Below, 8 films that contain molybdenum are listed together with their surface energy and mean nearest-neighbour distance. All values were computed in SevenNet with SevenNet-l3i5.

```
crystal        crystal structure    film  surface energy (J/m²)  mean nearest-neighbour distance (Å)
Al12Mo(001)                 Im-3  11.3 Å                   0.99                                 2.71
TiMo(010)                   Cmmm   6.9 Å                   1.82                                 2.69
NbMo(100)                   Cmmm   6.5 Å                   2.46                                 2.67
Al2Mo(010)                  Cmmm  12.1 Å                   2.00                                 2.65
W2Mo5(110)                  C2/m  13.0 Å                   3.23                                 2.65
Ta3Co2Mo(110)               Fmm2   4.2 Å                   2.12                                 2.44
HfMoN2(11-20)              P-6m2   8.9 Å                   1.48                                 2.13
SrMoO4(001)               I4_1/a  12.2 Å                   0.38                                 1.93
```

No clear relation between surface energy and mean nearest-neighbour distance is apparent in this table. No crystal in the table exceeds the mean nearest-neighbour distance of Al12Mo(001) (2.71 Å), and none falls below that of SrMoO4(001) (1.93 Å).